## Crystals that contain molybdenum: maximum atomic spin moments

The table below covers 10 crystals that contain molybdenum. The maximum atomic spin moments in it were calculated with r2SCAN, using VASP. One thing to keep in mind: the structures were relaxed beforehand with a different method, PBE. You get the mean atomic mass straight from the formula, so it isn't a calculated result.

| crystal | structure | max. spin moment of an atom (μB) | mean atomic mass (u) |
|---|---|---|---|
| ZrMnOsMo | I-4m2 | 3.046 | 108 |
| Cr4MoN5 | R-3m | 2.852 | 37 |
| CrNi6Mo | Pmm2 | 2.793 | 63 |
| Cr3MoO8 | Cmmm | 2.630 | 32 |
| MoO2 | P4_2/mnm | 1.865 | 43 |
| Zr2MoSnTe8 | P2/m | 1.768 | 118 |
| Zn2CoMo | P4/mmm | 1.762 | 71 |
| ZrHf2MoO8 | P2 | 1.697 | 56 |
| WMoSb2 | P-3m1 | 1.324 | 131 |
| Cr2MoO9 | P4/mmm | 0.107 | 29 |

For maximum atomic spin moment, the two ends are ZrMnOsMo at 3.046 μB and Cr2MoO9 at 0.107 μB. So here the maximum atomic spin moment doesn't follow the mean atomic mass in any obvious way.